## Calculated substitution energy, change in volume per atom and maximum gap near the Fermi level of point defects in crystals that contain zinc

Below are 6 point defects in crystals that contain zinc with their substitution energy, change in volume per atom and maximum gap near the Fermi level. All values were calculated with r2SCAN using the unnamed plane-wave code.

```
crystal     crystal structure                                                                 defect  substitution energy (eV)  change in volume (%)  max. gap near the Fermi level (eV)
MgZnO2                   R-3m                                             Cl-doped, cell of 28 atoms                      5.54                  7.59                                 3.1
ZnHgSeS                  Pmm2                                              I-doped, cell of 32 atoms                      0.95                  3.03                                 0.5
ZnS                    P6_3mc                                              W-doped, cell of 32 atoms                      4.75                  0.54                                 2.0
ZnGeP2                  I-42d                                             Cu-doped, cell of 40 atoms                      1.01                 -0.74                                 1.3
Zn2HgTe2Se                 Cm  Ag-doped, +4.5% biaxial strain in the (10-10) plane, cell of 24 atoms                      0.67                 -1.38                                 0.4
ZnSb                     Pbca                                             Ge-doped, cell of 32 atoms                      0.79                 -1.43                                 0.3
```

The largest maximum gap near the Fermi level in the table belongs to Cl-doped MgZnO2 (3.1 eV), the smallest to Ge-doped ZnSb (0.3 eV). On the whole, sorting by substitution energy also sorts by maximum gap near the Fermi level, with some departures. Compare Ge-doped ZnSb with Ag-doped Zn2HgTe2Se: substitution energy 0.79 eV against 0.67 eV, maximum gap near the Fermi level 0.3 eV against 0.4 eV. The substitution energy of Ge-doped ZnSb is higher, yet its maximum gap near the Fermi level is smaller. All defects here are neutral. Energies are given for atom exchange with the pure elements.